I calculated the volume per atom and density of 12 crystals of space group P-43m that contain nitrogen with MACE-MPA-0, using MACE, and collected the results in the table below. The mean atomic mass is not a result of the calculations. It follows directly from each formula.

| crystal | volume per atom (Å³) | mean atomic mass (u) | density (g/cm³) |
|---|---|---|---|
| Ni4N | 10.4 | 50 | 8.0 |
| Co4N | 10.6 | 50 | 7.8 |
| Fe4N | 10.9 | 47 | 7.2 |
| ScAl3N4 | 11.6 | 23 | 3.3 |
| Al3InN4 | 11.8 | 31 | 4.4 |
| Ga4PN3 | 13.8 | 44 | 5.3 |
| GaIn3N4 | 14.9 | 59 | 6.6 |
| ScIn3N4 | 15.8 | 56 | 5.9 |
| Ga4N | 16.2 | 59 | 6.0 |
| In4P3N | 23.4 | 71 | 5.0 |
| Cs4NCl | 60.2 | 97 | 2.7 |
| Cs4BrN | 66.5 | 104 | 2.6 |

The volume per atom is largest for Cs4BrN, at 66.5 Å³, and smallest for Ni4N, at 10.4 Å³. I see a tendency for crystals with a higher mean atomic mass to have a larger volume per atom too, with some exceptions. This does not hold for Ni4N and Al3InN4: Ni4N has the higher mean atomic mass of the two, 50 u against 31 u, and still the smaller volume per atom, 10.4 Å³ against 11.8 Å³. Co4N and Ga4PN3 also go against the tendency. Co4N has the higher mean atomic mass (50 u against 44 u), yet its volume per atom of 10.6 Å³ is smaller than that of Ga4PN3, which is 13.8 Å³.